## Calculated maximum zone-centre phonon frequency without LO shift, shear modulus and Poisson's ratio of crystals that contain silver

In SevenNet, with SevenNet-0, the maximum zone-centre phonon frequency without LO shift, shear modulus and Poisson's ratio were calculated for 10 crystals that contain silver, and the table reports the results. Unlike the other columns, the mean atomic mass comes from the formula rather than from the calculations.

| crystal | structure | max. phonon at Γ, no LO shift (cm⁻¹) | shear modulus (GPa) | mean atomic mass (u) | Poisson's ratio |
|---|---|---|---|---|---|
| Co2CuAg | P-6m2 | 249 | 48 | 72 | 0.350 |
| TiCo2Ag | P-6m2 | 297 | 36 | 68 | 0.382 |
| CoAg2 | CdI2 type | 199 | 28 | 92 | 0.378 |
| InNiCuAg | Pmmm | 196 | 27 | 86 | 0.394 |
| Ni3Ag2PdSn2 | Pm | 208 | 20 | 92 | 0.420 |
| TaNbAg2O6 | R3 | 889 | 19 | 59 | 0.426 |
| Ag6AuPd | P4/mmm | 156 | 18 | 119 | 0.417 |
| Cu2AgSn | Amm2 | 192 | 18 | 88 | 0.415 |
| In2CuAg4Pd | Pmm2 | 156 | 16 | 104 | 0.420 |
| Ti2Cu3Ag | P3m1 | 244 | 10 | 66 | 0.452 |

Among these crystals, Co2CuAg has the highest shear modulus, at 48 GPa, while Ti2Cu3Ag has the lowest, at 10 GPa. Crystals with a higher Poisson's ratio mostly have a lower shear modulus. The tendency does not hold for Ni3Ag2PdSn2 and Cu2AgSn. Of the two, Ni3Ag2PdSn2 has the higher Poisson's ratio (0.420 against 0.415), while its shear modulus is higher: 20 GPa against 18 GPa. Averaged over the 3 crystals that contain cobalt, the shear modulus comes to 37 GPa. For the others the mean is 18 GPa.